Below are the band gap, density and mean nearest-neighbour distance for 6 crystals of three elements. All values are my own calculations, done with r2SCAN in GPAW 26.7.0.

| crystal | band gap (eV) | density (g/cm³) | mean nearest-neighbour distance (Å) |
|---|---|---|---|
| B3AsN2 (Imm2) | 0.35 | 4.56 | 1.660 |
| NaLi3H4 (Pm-3m) | 4.09 | 1.01 | 2.139 |
| RuMoN2 (R-3m) | 0.00 | 9.48 | 2.146 |
| TaTl3S4 (I-43m) | 2.83 | 6.62 | 2.608 |
| Y3PbC (Pm-3m) | 0.00 | 6.84 | 2.655 |
| LiCdPd2 (Heusler) | 0.00 | 8.90 | 2.720 |

Sorting by band gap roughly reverses the order by density, since larger band gaps tend to come with lower densities. I note TaTl3S4 against B3AsN2 as an exception: the band gap is 2.83 eV vs. 0.35 eV, so the band gap of TaTl3S4 is larger, while its density, 6.62 g/cm³, is higher than the 4.56 g/cm³ I get for B3AsN2.